The following 12 crystals that contain sulfur were calculated with PET-OMAD-S in UPET 0.3.1, and the table reports their volume per atom, density and formation energy.

```
crystal     structure  volume per atom (Å³)  density (g/cm³)  formation energy (eV/atom)
Hg4TeSeS2        Pmmm                 22.72              9.8                       -0.05
TlBiS2           R-3m                 26.05              7.6                       -0.44
GaAuS2          I-42d                 20.82              6.6                       -0.37
Pt2Sn2SeS7         Cm                 22.17              5.8                       -0.44
Cd3TeSeS         P3m1                 28.87              5.5                       -0.49
HgSnS2          P-4m2                 29.05              5.5                       -0.14
MoPbS4           Cmmm                 23.03              5.2                       -0.18
YS          rock salt                 20.32              4.9                       -2.16
ZrHfS4           Cmmm                 22.30              4.9                       -1.49
Rb2S         P6_3/mmc                 31.67              3.5                       -0.97
AlGaS3           C2/m                 18.65              3.4                       -0.88
Li3NbTeS3         R3m                 28.43              2.5                       -1.00
```

The densities range from 2.5 g/cm³ for Li3NbTeS3 to 9.8 g/cm³ for Hg4TeSeS2. In general, the density rises with the formation energy, though not in every case.

One departure concerns HgSnS2 and TlBiS2. The formation energy is -0.14 eV/atom for HgSnS2 and -0.44 eV/atom for TlBiS2, while the density is 5.5 g/cm³ and 7.6 g/cm³ respectively, so the density of HgSnS2 is lower despite the higher formation energy. Another exception concerns MoPbS4 and Pt2Sn2SeS7. Although the formation energy of MoPbS4 (-0.18 eV/atom) is higher than that of Pt2Sn2SeS7 (-0.44 eV/atom), the density of MoPbS4 (5.2 g/cm³) is lower than that of Pt2Sn2SeS7 (5.8 g/cm³). A mean density of 7.0 g/cm³ is found for the 3 crystals that contain selenium, against 4.9 g/cm³ for all other entries.